# Table of maximum shift of a host atom and outward shift of the neighbours: boron vacancies

This table holds the maximum shift of a host atom and outward shift of the neighbours of 7 boron vacancies. All values were computed in UPET at the PET-MAD-S 1.6 level.

```
crystal,crystal structure,defect,max. shift of a host atom (Å),mean outward shift of neighbours (Å)
AlRe2B2,Cmmm,"B vacancy, cell of 24 atoms",0.122,-0.1
ThTiB4,Cmmm,"B vacancy (site 1 of 3), cell of 23 atoms",0.239,0.2
MoB4,Immm,"B vacancy, cell of 24 atoms",0.143,0.1
Ta3B2,P4/mbm,"B vacancy, cell of 29 atoms",0.143,0.1
NiB,Cmcm,"B vacancy, cell of 23 atoms",0.092,0.0
LiGeB4,Pmmm,"B vacancy (site 1 of 2), cell of 23 atoms",0.491,0.3
WB,I4_1/amd,"B vacancy, cell of 31 atoms",0.032,0.0
```

As a tendency, the crystals with the larger maximum shifts of a host atom are also those with the larger outward shifts of the neighbours, with some exceptions. The B vacancy in AlRe2B2 and the B vacancy in WB go the other way. Although the maximum shift of a host atom of the B vacancy in AlRe2B2 is larger (0.122 Å versus 0.032 Å), its outward shift of the neighbours of -0.1 Å is smaller than the 0.0 Å found for the B vacancy in WB. The outward shift of the neighbours ranges from -0.1 Å for the B vacancy in AlRe2B2 up to 0.3 Å for the B vacancy in LiGeB4.